The workflow computed densities of states near the Fermi level for 7 crystals that contain nickel. It used PBEsol as the method and Elk as the program. The results are collected in the following table. Structure relaxation was done in a separate step with PBE. Mean atomic masses are taken from the chemical formulas. They are not outputs of the calculations.

| crystal | DOS within 0.2 eV of the Fermi level (states/eV per atom) | mean atomic mass (u) |
|---|---|---|
| Al4NiPt3 (R3) | 0.2 | 94.0 |
| Ni2SiGe (Pmc2_1) | 0.3 | 54.5 |
| NiSi (P2_13) | 0.3 | 43.4 |
| NiAuSi4 (P4/mmm) | 0.4 | 61.3 |
| Ni2Si3 (P-3m1) | 0.5 | 40.3 |
| ZrNiSn (P-62m) | 0.6 | 89.5 |
| TlNi2S2 (I4/mmm) | 0.9 | 77.2 |

The highest density of states near the Fermi level in the table is that of TlNi2S2, 0.9 states/eV per atom. The lowest is that of Al4NiPt3, 0.2 states/eV per atom. The density of states near the Fermi level does not follow the mean atomic mass in any clear way here.